## Calculated values of minimum direct gaps for crystals of space group R-3c that contain oxygen

The following table reports calculated minimum direct gaps for 6 crystals of space group R-3c that contain oxygen, obtained with G0W0@PBEsol in VASP 6.6.1. Prior to these calculations, the crystal structures were relaxed with PBE. The column for the mean atomic mass contains values derived from the chemical formulae, not from the calculations.

```
crystal  minimum direct gap (eV)  mean atomic mass (u)
WO3                         1.14                    58
TeO3                        2.46                    44
CdSiO3                      4.02                    38
CdCO3                       5.54                    34
LaAlO3                      6.03                    43
MgCO3                       8.74                    17
```

With a minimum direct gap of 8.74 eV, MgCO3 stands at the upper end of the range, while WO3, at 1.14 eV, marks the lower end. In general, the mean atomic mass decreases as the minimum direct gap increases, so that a larger minimum direct gap mostly goes with a lower mean atomic mass. For LaAlO3 and CdSiO3 the trend is reversed: LaAlO3 has the larger minimum direct gap of the two (6.03 eV against 4.02 eV), while its mean atomic mass is higher (43 u against 38 u).